## Ionisation energy, electron affinity and band gap of films with (010) faces that contain fluorine

For 9 films with (010) faces that contain fluorine, the ionisation energy, electron affinity and band gap were calculated with HSE06@PBE using GPAW, and the results are collected below. The structures used here come from an earlier relaxation with PBEsol.

| crystal | crystal structure | film | ionisation energy (eV) | electron affinity (eV) | band gap (eV) |
|---|---|---|---|---|---|
| CaF2(010) | Pnma | 3.6 Å | 11.02 | 1.31 | 9.71 |
| SrF2(010) | Pnma | 5.7 Å | 9.17 | 1.05 | 8.12 |
| BiF3(010) | Pnma | 7.2 Å | 9.42 | 3.53 | 5.89 |
| PbF2(010) | Pnma | 7.7 Å | 7.64 | 1.94 | 5.70 |
| Zr3Si3Br2N6F4(010) | – | 7 Å, Br at the surface | 6.63 | 2.34 | 4.29 |
| Zr3Si3H2N6F4(010) | – | 7 Å, H at the surface | 6.39 | 2.43 | 3.96 |
| CaHgF4(010) | Cmmm | 11.1 Å | 8.54 | 4.71 | 3.82 |
| Si3GeF(010) | – | 13 Å, H-capped, F at the surface | 7.17 | 6.11 | 1.06 |
| Si2Ge2F(010) | – | 13 Å, H-capped, F at the surface | 7.00 | 6.10 | 0.91 |

The largest electron affinity belongs to Si3GeF(010), and the smallest to SrF2(010). In general, where the electron affinity is larger, the band gap is smaller, with some exceptions. BiF3(010) and Zr3Si3Br2N6F4(010) go against this: BiF3(010) has an electron affinity of 3.53 eV and Zr3Si3Br2N6F4(010) one of 2.34 eV, but the band gap is 5.89 eV for BiF3(010) and 4.29 eV for Zr3Si3Br2N6F4(010), so that of BiF3(010) is larger. For the 4 crystals that contain silicon, the mean electron affinity is 4.25 eV, while the other crystals average 2.51 eV.